I calculated the maximum atomic spin moment and defect formation energy of 10 fluorine interstitials with PBE, using Quantum ESPRESSO, and collected the results in the table below.

| crystal | crystal structure | defect | max. spin moment of an atom (μB) | defect formation energy (eV) |
|---|---|---|---|---|
| Li2MgMn3O8 | R-3m | F interstitial, cell of 29 atoms | 2.4 | 0.51 |
| CoO | R-3m | F interstitial, cell of 29 atoms | 2.3 | -0.03 |
| MgF2 | Imma | F interstitial, cell of 25 atoms | 0.5 | 0.20 |
| SiO2 | P4_2/mnm | F interstitial, +1.2% biaxial strain in the (001) plane, cell of 25 atoms | 0.5 | 5.12 |
| ZrHf2N4 | Pm | F interstitial, cell of 29 atoms | 0.4 | -1.99 |
| Li2Se | Immm | F interstitial, +0.5% biaxial strain in the (110) plane, cell of 25 atoms | 0.4 | -1.80 |
| Al2O3 | C2/m | F interstitial, cell of 31 atoms | 0.2 | 1.17 |
| SiGeO4 | C222_1 | F interstitial, cell of 25 atoms | 0.2 | 0.46 |
| Li16Nb2N8O | R-3 | F interstitial, cell of 28 atoms | 0.1 | -2.17 |
| Ge3N4 | I-43d | F interstitial, cell of 29 atoms | 0.1 | 1.01 |

The defect formation energy is highest for the F interstitial in SiO2, at 5.12 eV, and lowest for the F interstitial in Li16Nb2N8O, at -2.17 eV. Knowing the maximum atomic spin moment of a crystal in this table tells little about its defect formation energy. Averaged over the 3 crystals that contain lithium, the defect formation energy is -1.15 eV. For the rest it is 0.85 eV.